Computed bulk modulus, longitudinal speed of sound and volume per atom for a set of crystals that contain sodium

For 12 crystals that contain sodium, the bulk modulus, longitudinal speed of sound and volume per atom were determined by calculation. The method was PET-MAD-S 1.6 and the code was UPET.

```
crystal        structure  bulk modulus (GPa)  longitudinal speed of sound (km/s)  volume per atom (Å³)
KNaPdH4            I-4m2                19.0                                 3.5                  16.1
NaLi5Br2Cl4         C2/m                30.5                                 4.6                  19.0
Cs2NaYCl6          Fm-3m                20.9                                 3.5                  31.0
NaAuS2          I4_1/amd                47.8                                 3.6                  19.7
NaBO2              I-42d               157.9                                 9.4                   8.4
Na3AgF4            Pm-3m                55.2                                 4.6                  13.3
Na2HCl              R-3m                22.4                                 4.7                  18.5
NaAgBrCl             R3m                34.5                                 3.4                  23.6
NaMgF3              Cmcm                72.6                                 6.2                  10.9
Na3LiAgBr2Cl3       Imm2                30.0                                 3.9                  22.5
CsNaCl2             Cmcm                19.9                                 3.3                  30.7
CsNaGeH6           F-43m                20.2                                 3.1                  16.1
```

NaBO2 shows the highest bulk modulus of the set (157.9 GPa). At the other end lies KNaPdH4, with 19.0 GPa. A higher longitudinal speed of sound is, for the most part, accompanied by a higher bulk modulus. Na2HCl and NaAuS2 run counter to this tendency. The longitudinal speed of sound of Na2HCl (4.7 km/s) exceeds that of NaAuS2 (3.6 km/s), whereas the bulk modulus of Na2HCl (22.4 GPa) is lower than that of NaAuS2 (47.8 GPa). A further exception is found for KNaPdH4 and CsNaGeH6: KNaPdH4 has the higher longitudinal speed of sound of the two (3.5 km/s against 3.1 km/s), yet its bulk modulus (19.0 GPa) is lower than that of CsNaGeH6 (20.2 GPa).